**Calculated ionisation energy, band gap and mean nearest-neighbour distance of single layers**

The table lists the calculated ionisation energy, band gap and mean nearest-neighbour distance of 9 single layers. All values were obtained with AM05 in Quantum ESPRESSO 7.5.

```
crystal,ionisation energy (eV),band gap (eV),mean nearest-neighbour distance (Å)
HfSnS4,6.5,0.3,2.5403
PtSe2,5.7,1.4,2.4939
PtTe2,4.7,0.8,2.6738
Zr3HfS8,6.3,1.0,2.5406
MoTe2,4.9,1.2,2.7048
ZrSnS4,6.4,0.2,2.5487
C,4.4,0.0,1.4199
PtS2,6.3,1.8,2.3745
MoSe2,5.3,1.6,2.5112
```

Within this set, the mean nearest-neighbour distances and ionisation energies show no evident correlation. When the crystals are divided according to whether they contain sulfur, the mean ionisation energy is 6.4 eV for the 4 that do and 5.0 eV for those that do not.